### Calculated layer spacing and mean nearest-neighbour distance for sheets that contain gallium

This entry collects the layer spacing and mean nearest-neighbour distance of 9 sheets that contain gallium. All values come from PET-MAD-S 1.6+D3(BJ) calculations run in UPET 0.3.1.

| crystal | form | layer spacing (Å) | mean nearest-neighbour distance (Å) |
|---|---|---|---|
| GaInTe2 | turned 180°, Te over a hollow | 8.52 | 2.69 |
| GaInSeS | parallel, S over a hollow | 8.06 | 2.49 |
| AlGa2In3Se3S3 | 2 layers | 7.93 | 2.48 |
| Ga3TeSe2 | 2 layers | 8.21 | 2.48 |
| GaTlS2 | 2 layers | 7.90 | 2.47 |
| GaSe | turned 180°, Se over a hollow | 7.98 | 2.45 |
| GaInS2 | turned 180°, S over a hollow | 7.90 | 2.43 |
| GaS | 3 layers | 7.72 | 2.33 |
| GaTeCl | 3 layers | 7.24 | 2.33 |

On the whole, the layer spacing follows the mean nearest-neighbour distance. Where the mean nearest-neighbour distance is larger, the layer spacing is usually larger too. Compare GaInSeS with Ga3TeSe2. The former has the larger mean nearest-neighbour distance, 2.49 Å against 2.48 Å, but its layer spacing is smaller, 8.06 Å against 8.21 Å.